Calculated maximum atomic spin moment and band gap of crystals that contain chlorine

This table summarises the maximum atomic spin moment and band gap of 9 crystals that contain chlorine. The values are not measured but were calculated with LDA in CP2K. Prior to these calculations, all structures were relaxed with PBE. The column of mean atomic mass is obtained from the formula of each crystal rather than from the calculations.

| crystal | structure | mean atomic mass (u) | max. spin moment of an atom (μB) | band gap (eV) |
|---|---|---|---|---|
| Co2NCl | P3m1 | 41.83 | 0.0 | 0.000 |
| Sc2Ni2N3Cl3 | P-6m2 | 35.57 | 1.2 | 0.000 |
| CsNiCl3 | P6_3/mmc | 59.59 | 1.4 | 0.880 |
| CsCoCl3 | P6_3/mmc | 59.64 | 2.5 | 0.000 |
| Mn2NCl | P3m1 | 39.83 | 3.5 | 0.000 |
| Mn2PCl | P-6m2 | 44.08 | 4.0 | 0.516 |
| Mn2AsCl | P-6m2 | 55.06 | 4.3 | 0.658 |
| Mn2SbCl | P-6m2 | 66.77 | 4.4 | 0.453 |
| Mn2BiCl | P-6m2 | 88.58 | 4.5 | 0.178 |

The table shows a broad tendency for the maximum atomic spin moment to follow the mean atomic mass: where the mean atomic mass is higher, the maximum atomic spin moment is usually larger too. CsNiCl3 departs from this trend. Its mean atomic mass is higher than that of Mn2NCl (59.59 u against 39.83 u), yet its maximum atomic spin moment is smaller (1.4 μB against 3.5 μB). Another such case is that of CsCoCl3 and Mn2PCl. The mean atomic mass of CsCoCl3, 59.64 u, is higher than that of Mn2PCl, 44.08 u, whereas the maximum atomic spin moment of CsCoCl3 (2.5 μB) is smaller than that of Mn2PCl (4.0 μB). At the extremes of the table are Mn2BiCl, whose maximum atomic spin moment of 4.5 μB is the largest maximum atomic spin moment listed, and Co2NCl, whose maximum atomic spin moment of 0.0 μB is the smallest maximum atomic spin moment. A regular increase in the maximum atomic spin moment is seen when a single element is replaced by heavier members of its group: Mn2PCl 4.0 μB, Mn2AsCl 4.3 μB, Mn2SbCl 4.4 μB, Mn2BiCl 4.5 μB.